The density and volume per atom shown for the following 12 crystals of two elements were obtained by calculation, with PBE as the method and VASP 6.6.1 as the code. Mean atomic masses are derived from the formulas and are not outputs of the calculations.

```
crystal	structure	density (g/cm³)	volume per atom (Å³)	mean atomic mass (u)
Li2H	I4/mmm	0.58	14.1	5.0
Be8H	P-6m2	1.78	7.6	8.1
Be4Se	Pm-3m	3.08	12.4	23.0
GeF5	Cmmm	4.24	10.9	27.9
Si5P	P6/mmm	2.91	16.3	28.6
VSi	rock salt	4.49	14.6	39.5
K2Ge	I4/mmm	2.12	39.5	50.3
Ge4P	I4/mmm	5.42	19.7	64.3
Cs3Pr	P6/mmm	3.09	72.4	134.9
RbHg	Fd-3m	5.51	43.1	143.0
YPt2	cubic Laves	13.99	18.9	159.7
NiPt5	P-3m1	19.23	14.9	172.3
```

Crystals with a higher mean atomic mass tend to have a larger volume per atom as well. Compare NiPt5 with K2Ge: the mean atomic mass is 172.3 u for NiPt5 and 50.3 u for K2Ge, so NiPt5 has the higher mean atomic mass. Its volume per atom, however, is smaller, 14.9 Å³ against 39.5 Å³. The same kind of exception appears for GeF5 and Li2H. Of the two, GeF5 has the higher mean atomic mass, 27.9 u against 5.0 u, but its volume per atom is smaller: 10.9 Å³ against 14.1 Å³ for Li2H.